# Table of density and elastic constant C11 for crystals that contain tungsten

PET-MAD-S 1.6 calculations in UPET gave the density and elastic constant C11 listed here for 8 crystals that contain tungsten.

| crystal | structure | density (g/cm³) | C11 (GPa) |
|---|---|---|---|
| Na2WS4 | spinel | 3.515 | 59 |
| CsW2N6 | Fd-3m | 6.094 | 110 |
| Al5AgWMo | P4/mmm | 7.083 | 230 |
| WS2 | Fd-3m | 7.717 | 130 |
| TiWBC | R3m | 9.899 | 463 |
| ZrWC | P3m1 | 11.129 | 383 |
| TiRuWC | P-6m2 | 11.327 | 427 |
| HfWC | P3m1 | 14.964 | 417 |

A higher density tends to go with a higher elastic constant C11. Compare HfWC and TiWBC: the density of HfWC is higher (14.964 g/cm³ against 9.899 g/cm³), but its elastic constant C11 is lower (417 GPa against 463 GPa). Calculations of this kind do not show whether all of these crystals can be made, and some exist only on paper.